Let's start with the table. It holds the mean nearest-neighbour distance and work function of 10 films that contain titanium, all computed with PBE in Quantum ESPRESSO.

| crystal | crystal structure | film | mean nearest-neighbour distance (Å) | work function (eV) |
|---|---|---|---|---|
| TiVO4(100) | I-4m2 | 5.7 Å | 1.85 | 4.8 |
| TiNbO4(100) | – | 10 Å, O at the surface | 1.93 | 4.7 |
| Ti3CN2(100) | P2_1/m | 10.5 Å | 2.02 | 3.9 |
| Ti2CrN3(010) | Immm | 4.2 Å | 2.04 | 3.4 |
| Ti2O(10-10) | CdI2 type | 12.9 Å | 2.09 | 3.6 |
| ZrTiN2(11-20) | R-3m | 9.4 Å | 2.10 | 2.7 |
| TiNiGe(010) | Pnma | 3.8 Å | 2.38 | 4.4 |
| TiNi3(0001) | P6_3/mmc | 10.4 Å | 2.48 | 5.0 |
| TiSi(010) | Cmmm | 10.5 Å | 2.63 | 3.7 |
| TiW(010) | Cmmm | 11.4 Å | 2.70 | 4.6 |

Sorting by work function tells you little about the mean nearest-neighbour distance. The two don't follow each other in any obvious way in this set. If we split the table, the 3 crystals that contain nitrogen average 3.3 eV in work function, and the others average 4.4 eV.